The table below lists the surface energy and mean nearest-neighbour distance of 9 films with (001) faces that contain arsenic, as calculated with PET-OMAD-S in UPET 0.3.1.

```
crystal,crystal structure,film,surface energy (J/m²),mean nearest-neighbour distance (Å)
TaAs2(001),C2/m,13.5 Å,1.959,2.58
GaCo2As(001),P2_1,9.4 Å,1.330,2.32
YAs(001),rock salt,5.8 Å,0.748,2.84
BaPtAs(001),P2_13,13.4 Å,0.746,2.70
GaAs(001),Pa-3,10.6 Å,0.499,2.41
LaAs(001),rock salt,15.5 Å,0.476,2.99
AlAs(001),rock salt,10.6 Å,0.440,2.55
CdAs(001),Pbca,8.0 Å,0.417,2.53
NaMgAs(001),P4/nmm,14.2 Å,0.256,2.82
```

The data do not show any evident connection between the surface energy and the mean nearest-neighbour distance.